Here are 17 crystals of space group Cm that contain selenium with their volume per atom and band gap. The values come from LDA calculations run in VASP.

<table>
<tr><th>crystal</th><th>volume per atom (Å³)</th><th>band gap (eV)</th></tr>
<tr><td>WMoSeS3</td><td>17.72</td><td>0.8</td></tr>
<tr><td>Re2SeS3</td><td>17.79</td><td>0.0</td></tr>
<tr><td>LiPSe2</td><td>18.64</td><td>0.2</td></tr>
<tr><td>LiAsSe2</td><td>19.87</td><td>0.3</td></tr>
<tr><td>Be6Te5Se</td><td>20.71</td><td>1.8</td></tr>
<tr><td>Zn5CdSe3S3</td><td>20.98</td><td>1.0</td></tr>
<tr><td>HfSnSeS3</td><td>22.26</td><td>0.0</td></tr>
<tr><td>ZnSn2SeS2</td><td>22.64</td><td>0.2</td></tr>
<tr><td>ZrHf2TeSeS4</td><td>23.15</td><td>0.2</td></tr>
<tr><td>Zn5CdTe2Se3S</td><td>23.80</td><td>0.8</td></tr>
<tr><td>Mg2HgSeS2</td><td>23.90</td><td>1.5</td></tr>
<tr><td>Zn5CdTe3Se3</td><td>25.27</td><td>0.6</td></tr>
<tr><td>Sc5SbTe5Se4</td><td>26.36</td><td>0.2</td></tr>
<tr><td>Bi2Sb2Te2Se3S</td><td>27.65</td><td>0.4</td></tr>
<tr><td>Cs2Cd2Sb2SeS5</td><td>27.91</td><td>1.1</td></tr>
<tr><td>Cd6TeSe5</td><td>28.25</td><td>0.3</td></tr>
<tr><td>GaIn3Te2Se2</td><td>30.05</td><td>0.2</td></tr>
</table>

There is no clear trend linking band gap to volume per atom among these crystals. The largest volume per atom belongs to GaIn3Te2Se2 (30.05 Å³), the smallest to WMoSeS3 (17.72 Å³).

Keep in mind that LDA usually gives band gaps below the measured ones. Volumes from LDA tend to be a little smaller than measured ones, which makes the densities a little too high.